### Density of states near the Fermi level and Fermi velocity of crystals of the WC type, as calculated

For 9 crystals of the WC type we calculated the density of states near the Fermi level and Fermi velocity with revPBE in Elk, and the table collects the results. The geometry of each crystal comes from an earlier relaxation with PBEsol. The mean atomic mass is not a calculated result. It follows directly from the formula.

```
crystal  DOS within 0.2 eV of the Fermi level (states/eV per atom)  mean Fermi velocity (×10⁵ m/s)  mean atomic mass (u)
CoRh                                                          2.42                           2.357                    81
MoC                                                           0.21                           5.662                    54
AuPt                                                          0.50                           7.384                   196
GaP                                                           0.40                          10.571                    50
MoB                                                           0.89                           4.194                    53
WP                                                            0.38                           6.871                   107
MoP                                                           0.38                           6.297                    63
WN                                                            0.50                           7.182                    99
MoGe                                                          0.38                           4.108                    84
```

The Fermi velocity spans from 2.357 ×10⁵ m/s for CoRh up to 10.571 ×10⁵ m/s for GaP. In this table there is no clear connection between the mean atomic mass and the Fermi velocity. For the 3 crystals that contain phosphorus, the Fermi velocity averages 7.913 ×10⁵ m/s, compared with 5.148 ×10⁵ m/s for the remaining ones.